How crystals that contain tantalum compare in birefringence, electronic permittivity and formation energy

Using LDA as implemented in VASP, we computed the birefringence, electronic permittivity and formation energy of 15 crystals that contain tantalum, and the table shows them side by side.

```
crystal,structure,"birefringence, extraordinary less ordinary index",electronic relative permittivity,formation energy (eV/atom)
TaAlGe2O8,I-4m2,0.173,4.5,-2.547
LiTaO2,P6_3/mmc,-1.153,7.7,-2.769
TaAlSiGeO8,I-4m2,0.136,4.3,-2.871
K2TaNbO6,Fm-3m,0.000,6.0,-3.005
TaAlSi2O8,I-4m2,0.078,4.1,-3.163
BaNaZrTaO6,F-43m,0.000,5.0,-3.330
LaTaO4,P-4m2,-0.176,6.3,-3.338
ScTaSi2O8,I-4m2,0.057,4.4,-3.377
YTaSi2O8,I-4m2,0.077,4.2,-3.385
Ca2ScTaO6,Fm-3m,0.000,4.8,-3.470
ScTaO4,P-4m2,-0.273,6.2,-3.497
YTaO4,P-4m2,-0.253,6.0,-3.505
BaCaScTaO6,F-43m,0.000,4.9,-3.543
LuTaO4,P-4m2,-0.269,5.9,-3.589
Ba2ScTaO6,Fm-3m,0.000,5.0,-3.635
```

Where the electronic permittivity is higher, the birefringence is usually lower. TaAlGe2O8 and YTaSi2O8 do not fit the pattern. The electronic permittivity of TaAlGe2O8, 4.5, is higher than that of YTaSi2O8, 4.2, but its birefringence is higher: 0.173 versus 0.077. A mean birefringence of 0.129 for the 3 crystals that contain aluminium stands against -0.166 for all the others.

Not all of these crystals are known to be makeable. Calculations like these cannot settle that, and some of the crystals exist only on paper.